### Computed values of effective electron mass, mean nearest-neighbour distance and band gap for crystals of four elements

The effective electron mass, mean nearest-neighbour distance and band gap of 8 crystals of four elements were calculated with r2SCAN by means of VASP. The values are reported in the table below. Calculations of this kind do not show whether all of these crystals can be made, and some of them exist only on paper.

```
crystal       structure  electron mass (mₑ)  mean nearest-neighbour distance (Å)  band gap (eV)
Ba4Hf5PbO15      P4/mmm                1.01                                2.246            4.0
LaAl2BiO6        P4/nbm                0.59                                2.017            3.4
Mg3Zn3Se4S2       P-4m2                0.19                                2.439            2.6
Mg2ZnCdO4          Pmm2                0.27                                2.122            1.9
Al2Ga4As3P3        P3m1                0.15                                2.398            1.2
Al3SbAsP           Pmm2                0.27                                2.443            1.0
ZnSnAsP             P-4                0.06                                2.447            0.8
Al5Ga3Sb4As4         Pm                0.09                                2.525            0.4
```

Of all entries, the mean nearest-neighbour distance of Al5Ga3Sb4As4 is the largest, with 2.525 Å. The mean nearest-neighbour distance of LaAl2BiO6 is the smallest, with 2.017 Å. The mean nearest-neighbour distance tends to be smaller where the band gap is larger. Comparison of Ba4Hf5PbO15 with LaAl2BiO6 shows a departure from this pattern. The band gap of Ba4Hf5PbO15 is larger (4.0 eV compared with 3.4 eV), whereas its mean nearest-neighbour distance is larger (2.246 Å compared with 2.017 Å).